Calculated band gap, formation energy, lattice parameter b and mean nearest-neighbour distance of crystals of space group P2/m

This section collects the band gap, formation energy, lattice parameter b and mean nearest-neighbour distance of 10 crystals of space group P2/m. Every value was obtained from PBE calculations carried out in ABINIT.

\begin{tabular}{lrrrr}
\hline
crystal & band gap (eV) & formation energy (eV/atom) & b (Å) & mean nearest-neighbour distance (Å) \\
\hline
Ca4SnPbO8 & 1.9 & -2.273 & 3.360 & 2.22 \\
TiNb5 & 0.0 & 0.000 & 4.626 & 2.82 \\
ZrNb5 & 0.0 & 0.039 & 4.677 & 2.84 \\
YSc2AlN4 & 0.3 & -1.515 & 3.208 & 2.23 \\
HfNb5 & 0.0 & 0.030 & 4.674 & 2.85 \\
YAlGa2N4 & 1.0 & -0.565 & 3.185 & 2.08 \\
NbWMo2 & 0.0 & -0.069 & 4.508 & 2.76 \\
YScAlGaN4 & 0.7 & -0.994 & 3.182 & 2.09 \\
AlInCu2O4 & 0.9 & -1.491 & 3.101 & 1.91 \\
HfTiMo2 & 0.0 & 0.022 & 4.392 & 2.72 \\
\hline
\end{tabular}

The lattice parameter b ranges from 3.101 Å for AlInCu2O4 to 4.677 Å for ZrNb5. In these crystals, a larger lattice parameter b generally goes along with a larger mean nearest-neighbour distance. A counterexample is provided by Ca4SnPbO8, whose lattice parameter b of 3.360 Å is larger than the 3.208 Å of YSc2AlN4, while its mean nearest-neighbour distance of 2.22 Å is smaller than that of YSc2AlN4, which is 2.23 Å. The lattice parameter b is not monotonic along TiNb5 4.626 Å, ZrNb5 4.677 Å, HfNb5 4.674 Å, even though one element is simply replaced by the next heavier member of its group.